This table records the mean nearest-neighbour distance and density calculated for 12 crystals that contain cobalt. GPAW 26.7.0 was used with RPBE throughout. The mean atomic mass was obtained from the formula of each crystal, not from the calculations.

```
crystal	structure	mean nearest-neighbour distance (Å)	density (g/cm³)	mean atomic mass (u)
Al6CoAu	P-6m2	2.50	5.3	52
Al6CoAg	P-6m2	2.52	4.1	41
AlCo	P2_13	2.40	5.7	43
CoSi	P2_13	2.34	6.5	44
AlCo	CsCl type	2.49	6.0	43
TiAlCoMo	F-43m	2.68	6.4	57
Al4CoRu3	Im-3m	2.59	7.3	59
Al2CoRu	P4/mmm	2.56	6.8	53
Al6CoPt	P-6m2	2.49	5.6	52
Al4Co3Ru	Im-3m	2.53	6.4	48
FeCo	CsCl type	2.49	8.0	57
GaCo	CsCl type	2.52	8.6	64
```

- The density ranged from 4.1 g/cm³ for Al6CoAg to 8.6 g/cm³ for GaCo.
- Crystals with a higher density mostly had a higher mean atomic mass as well.
- One counterexample was AlCo (CsCl type), whose density of 6.0 g/cm³ was higher than that of Al6CoAu, at 5.3 g/cm³. Its mean atomic mass, 43 u, was nevertheless lower than the 52 u found for Al6CoAu.
- Compared with AlCo (CsCl type), Al6CoAu had heavier atoms but a larger volume per atom (16.4 Å³ against 11.9 Å³), and this made it the less dense of the two.
- Although CoSi and TiAlCoMo were almost equal in density (6.5 g/cm³ and 6.4 g/cm³), their mean atomic mass was not: 44 u for CoSi and 57 u for TiAlCoMo.
- Splitting the table into the 9 crystals that contain aluminium and the rest gave mean densities of 6.0 g/cm³ and 7.7 g/cm³.